We report the Fermi velocity, volume per atom and minimum optical phonon frequency of 6 elemental crystals, calculated at the revPBE level with SIESTA.

```
crystal	structure	mean Fermi velocity (×10⁵ m/s)	volume per atom (Å³)	min. optical phonon at Γ (cm⁻¹)
Ag	hcp	13.394	18.25	72
Al	P6_3/mmc	13.033	16.39	81
Cu	hcp	9.741	12.25	105
Li	hcp	7.980	20.69	137
Ir	hcp	5.104	14.70	117
Ti	hcp	2.713	17.74	129
```

With 137 cm⁻¹, the minimum optical phonon frequency of Li is the highest in the set. At the other end, Ag has 72 cm⁻¹. Crystals with a higher Fermi velocity tend to have a lower minimum optical phonon frequency. For Li and Ir, the trend is reversed: 7.980 ×10⁵ m/s against 5.104 ×10⁵ m/s in Fermi velocity, but 137 cm⁻¹ against 117 cm⁻¹ in minimum optical phonon frequency, so the minimum optical phonon frequency of Li is higher. Compared with measurements, revPBE usually gives slightly larger volumes and therefore slightly lower densities.